# The lattice parameter b and Young's modulus of crystals of space group Amm2 that contain antimony

We consider here 9 crystals of space group Amm2 that contain antimony, whose lattice parameter b and Young's modulus were computed with r2SCAN in VASP 6.6.1 and are listed in the table that follows.

| crystal | b (Å) | Young's modulus (GPa) |
|---|---|---|
| GaB3Sb4 | 7.7801 | 152.30 |
| B4SbP3 | 6.6833 | 317.24 |
| GaIn3Sb4 | 9.1333 | 60.81 |
| Ga4SbP3 | 7.9573 | 121.23 |
| Al3GaSb4 | 8.7291 | 82.61 |
| AlIn3Sb2P2 | 8.6161 | 76.14 |
| AlGa3SbP3 | 7.9778 | 117.70 |
| AlIn3SbP3 | 8.4021 | 86.04 |
| AlB3Sb4 | 7.8268 | 146.30 |

- In most cases, the crystal with the larger lattice parameter b of a given pair is the one with the lower Young's modulus.
- Compare Al3GaSb4 with AlIn3Sb2P2: the lattice parameter b is larger for Al3GaSb4 (8.7291 Å, against 8.6161 Å), whereas the Young's modulus is higher (82.61 GPa, against 76.14 GPa).
- At 317.24 GPa, the Young's modulus of B4SbP3 is the highest in the table, whereas that of GaIn3Sb4, at 60.81 GPa, is the lowest.